Density of states near the Fermi level and work function computed for films that contain niobium

For 17 films that contain niobium, density of states near the Fermi level and work function were calculated with r2SCAN using GPAW 26.7.0. The results are given below. Structures used in these calculations had been relaxed with PBEsol.

| crystal | crystal structure | film | DOS within 0.2 eV of the Fermi level (states/eV per atom) | work function (eV) |
|---|---|---|---|---|
| TaNbC2(10-10) | – | 8 Å, C at the surface | 0.33 | 4.6 |
| NbSiAs(100) | – | 10 Å, As at the surface | 0.35 | 4.5 |
| Ta2NbC3(10-10) | P-3m1 | 10.9 Å | 0.35 | 4.2 |
| NbGe2(001) | I4/mmm | 8.5 Å | 0.36 | 4.2 |
| TaNb2C3(010) | Immm | 6.7 Å | 0.37 | 3.5 |
| NbP(11-20) | WC type | 11.5 Å | 0.43 | 4.0 |
| TaNbAsP(010) | Imm2 | 6.8 Å | 0.44 | 4.8 |
| Nb3Pt2W3Si6Ge4(100) | – | 12 Å, Pt at the surface | 0.47 | 4.8 |
| Nb2AsP(010) | Imm2 | 6.8 Å | 0.50 | 4.7 |
| NbWSi4(100) | – | 8 Å, Si at the surface | 0.52 | 4.3 |
| TiNbC2(10-10) | R-3m | 5.4 Å | 0.57 | 4.1 |
| ScNbGa2(110) | – | 8 Å, Nb at the surface | 0.61 | 3.8 |
| Ta3Nb3Ge2C4(10-10) | – | 8 Å, Ge at the surface | 0.64 | 5.2 |
| NbVC2(11-20) | P-6m2 | 4.5 Å | 0.68 | 3.9 |
| Ta2Nb4C3(10-10) | – | 8 Å, Ta at the surface | 0.82 | 3.7 |
| NbAl2(001) | – | 12 Å, Nb at the surface | 0.82 | 5.0 |
| Ta3NbW(100) | – | 7 Å, Nb at the surface | 0.93 | 3.9 |

In this set of crystals, density of states near the Fermi level shows no clear dependence on work function. Density of states near the Fermi level ranges from 0.33 states/eV per atom for TaNbC2(10-10) to 0.93 states/eV per atom for Ta3NbW(100).